We report the formation energy, phonon-limited resistivity at 300 K, product of resistivity and mean free path and electron mean free path at 300 K of 8 crystals that contain lanthanum, calculated at the PBEsol level with the unnamed code.

| crystal | structure | formation energy (eV/atom) | resistivity from phonons at 300 K (μΩ cm) | resistivity × mean free path (×10⁻¹⁶ Ω m²) | electron mean free path at 300 K (nm) |
|---|---|---|---|---|---|
| LaCd2Ge2 | P-3m1 | −0.375 | 19.43 | 15.4 | 8.31 |
| LaIn2 | Imma | −0.557 | 80.74 | 24.2 | 3.51 |
| La2AlSi | Amm2 | −0.584 | 76.11 | 17.0 | 2.62 |
| La3AlN | Pm-3m | −0.795 | 32.69 | 17.8 | 5.76 |
| La2SiGe | Amm2 | −0.812 | 48.25 | 16.7 | 3.75 |
| La3ZrO | Pm-3m | −1.090 | 42.10 | 12.5 | 3.16 |
| La3SnO | Pm-3m | −1.603 | 31.68 | 10.8 | 3.56 |
| LaHfN2 | R-3m | −1.711 | 15.83 | 13.4 | 8.75 |

Of the crystals considered, LaCd2Ge2 has the highest formation energy, at −0.375 eV/atom, whereas LaHfN2 has the lowest, at −1.711 eV/atom. On the whole, the data show a positive tendency, with a larger product of resistivity and mean free path mostly found alongside a higher formation energy. LaCd2Ge2 and La3AlN run counter to this tendency. The formation energy of LaCd2Ge2 (−0.375 eV/atom) exceeds that of La3AlN (−0.795 eV/atom), whereas the product of resistivity and mean free path of LaCd2Ge2 (15.4 ×10⁻¹⁶ Ω m²) is smaller than that of La3AlN (17.8 ×10⁻¹⁶ Ω m²).